**Crystals that contain cadmium and their maximum zone-centre phonon frequency without LO shift, elastic constant C33 and volume per atom**

The table lists the maximum zone-centre phonon frequency without LO shift, elastic constant C33 and volume per atom of 14 crystals that contain cadmium, as calculated with MACE-MPA-0 in MACE.

| crystal | structure | max. phonon at Γ, no LO shift (cm⁻¹) | C33 (GPa) | volume per atom (Å³) |
|---|---|---|---|---|
| CdCuC2O6 | R-3 | 1322.66 | 133 | 10.816 |
| Na2CdSe2O6 | R-3m | 781.81 | 46 | 15.507 |
| Cd2SiGeO6 | R3 | 698.82 | 232 | 11.270 |
| TaCd2BiO6 | R-3 | 698.45 | 165 | 14.198 |
| Mn2CdSiO6 | P-3m1 | 666.50 | 289 | 11.275 |
| Al2Cd3O6 | R3m | 607.18 | 288 | 12.895 |
| CdCu2O3 | P3m1 | 521.11 | 173 | 13.217 |
| VCdN2 | R-3m | 482.27 | 266 | 10.998 |
| Li2CdSiS4 | I-4 | 469.87 | 51 | 21.208 |
| Zn4CdS5 | R3m | 319.56 | 127 | 21.332 |
| CdSnP2 | R3m | 313.35 | 88 | 26.504 |
| Zn4CdAu2Ir | R-3m | 163.45 | 160 | 15.969 |
| Cd7Si | P4/mmm | 118.67 | 63 | 21.913 |
| Cd7Sn | P4/mmm | 107.01 | 52 | 23.581 |

Among the crystals listed, Mn2CdSiO6 has the highest elastic constant C33, at 289 GPa, and Na2CdSe2O6 the lowest, at 46 GPa. Crystals with a larger volume per atom tend to have a lower elastic constant C33. An exception is formed by Al2Cd3O6 and CdCuC2O6: Al2Cd3O6 has the larger volume per atom (12.895 Å³ against 10.816 Å³), yet its elastic constant C33 is higher (288 GPa against 133 GPa). A further exception is formed by CdSnP2 and Na2CdSe2O6: CdSnP2 has the larger volume per atom of the two (26.504 Å³ against 15.507 Å³), yet its elastic constant C33 is higher than that of Na2CdSe2O6 (88 GPa against 46 GPa).